Crystals that contain phosphorus: calculated band gap and effective hole mass

This table collects the band gap and effective hole mass of 11 crystals that contain phosphorus. Each value was calculated in VASP with PBE. Measured band gaps are usually larger than those calculated with PBE.

```
crystal         structure  band gap (eV)  hole mass (mₑ)
Al2B2PN3             P3m1           0.96            0.39
Ga5Sb2AsP2             P1           0.37            0.07
GaB2P3              I-4m2           0.51            0.26
Ga4As3P              Amm2           0.44            0.08
Lu2BeP2S            P-6m2           0.91            0.40
Rb3PBr6             Fm-3m           2.53            1.14
Al3GaIn4As2P6          Pm           0.40            0.16
Ca6BiPCl6          P4/mmm           1.70            0.38
GaCuPCl        I2_12_12_1           0.89            0.57
Ga4As3P                Cm           0.46            0.08
Al6Ga2P7N              Cm           0.60            0.50
```

Crystals with a larger effective hole mass tend to have a larger band gap as well. The comparison of GaCuPCl with Ca6BiPCl6 departs from the trend: the effective hole mass is 0.57 mₑ for GaCuPCl and 0.38 mₑ for Ca6BiPCl6, but the band gap is 0.89 eV and 1.70 eV, so GaCuPCl has the smaller value.

The trend also fails for Al6Ga2P7N relative to Al2B2PN3. Although the effective hole mass of Al6Ga2P7N, at 0.50 mₑ, is larger than the 0.39 mₑ of Al2B2PN3, the band gap of Al6Ga2P7N is smaller, with 0.60 eV compared with 0.96 eV. Of all entries, Rb3PBr6 shows the largest band gap and Ga5Sb2AsP2 the smallest, with values of 2.53 eV and 0.37 eV. A mean band gap of 0.52 eV is found for the 7 crystals that contain gallium, compared with 1.52 eV for the rest.